### Project table of films with (0001) faces with surface energy and mean nearest-neighbour distance

For this entry we calculated the surface energy and mean nearest-neighbour distance of 9 films with (0001) faces, using MACE-MPA-0 as implemented in MACE.

| crystal | crystal structure | film | surface energy (J/m²) | mean nearest-neighbour distance (Å) |
|---|---|---|---|---|
| Mn3Ir(0001) | P6_3/mmc | 8.0 Å | 2.3 | 2.54 |
| Co(0001) | hcp | 7.9 Å | 2.3 | 2.43 |
| Gd2O3(0001) | P-3m1 | 5.8 Å | 0.8 | 2.32 |
| NbC(0001) | P6_3/mmc | 6.7 Å | 2.1 | 2.13 |
| In2O3(0001) | R-3c | 12.1 Å | 1.1 | 2.11 |
| SnO2(0001) | P3_221 | 10.6 Å | 0.4 | 1.96 |
| Sc2O3(0001) | R-3c | 4.8 Å | 1.3 | 1.96 |
| MgGeO3(0001) | R-3 | 18.3 Å | 1.0 | 1.92 |
| GeO2(0001) | P3_121 | 9.6 Å | 0.5 | 1.76 |

Averaged over the 6 crystals that contain oxygen, the surface energy is 0.9 J/m², compared with 2.2 J/m² for the remaining ones. On the whole, the mean nearest-neighbour distance goes up as the surface energy goes up. Expect some exceptions. For Sc2O3(0001) and Gd2O3(0001) the rule breaks down. The surface energy is 1.3 J/m² for Sc2O3(0001) and 0.8 J/m² for Gd2O3(0001), while the mean nearest-neighbour distance is 1.96 Å for Sc2O3(0001) and 2.32 Å for Gd2O3(0001), so the mean nearest-neighbour distance of Sc2O3(0001) is smaller.